**Crystals that contain magnesium compared by bulk modulus, density and shear modulus**

The table below gives the bulk modulus, density and shear modulus of 11 crystals that contain magnesium, calculated with PET-OMat-S in UPET 0.3.1. One column is not a result of the calculations at all: the mean atomic mass is given by the formula. Calculations of this kind do not show whether all of these crystals can be made. Some of them exist only on paper.

```
crystal	structure	bulk modulus (GPa)	mean atomic mass (u)	density (g/cm³)	shear modulus (GPa)
MgZn3Te2Se2	P3m1	44.3	79	4.77	19.3
Mg3Zn2Cd5Se4S6	P1	51.2	64	4.18	19.2
Mg4Cd4Se3S5	R3m	50.0	59	3.77	16.8
MgAg	CsCl type	62.2	66	5.92	28.2
Mg6Sb2AsP	C2/m	43.6	50	3.18	23.4
MgZnO2	P4/nmm	155.9	30	5.08	83.6
Mg3CdTe2Se2	Pmmm	50.4	75	5.05	31.5
MgTiBi2S6	R3	53.2	68	4.89	22.8
MgZnCd2Se4	I-4	46.7	79	4.77	18.5
MgZnO2	I-42d	120.4	30	4.10	45.1
MgCo4S6	R-3	115.8	41	4.83	57.8
```

The bulk modulus runs from 43.6 GPa for Mg6Sb2AsP up to 155.9 GPa for MgZnO2 (P4/nmm). A higher shear modulus usually goes with a higher bulk modulus in this table. This is a tendency, and it has exceptions. A counterexample is Mg6Sb2AsP, which has a higher shear modulus than Mg3Zn2Cd5Se4S6 (23.4 GPa against 19.2 GPa) and still a bulk modulus that is lower (43.6 GPa against 51.2 GPa). Averaged over the 5 crystals that contain selenium, the bulk modulus is 48.5 GPa, compared with 91.9 GPa for the remaining ones.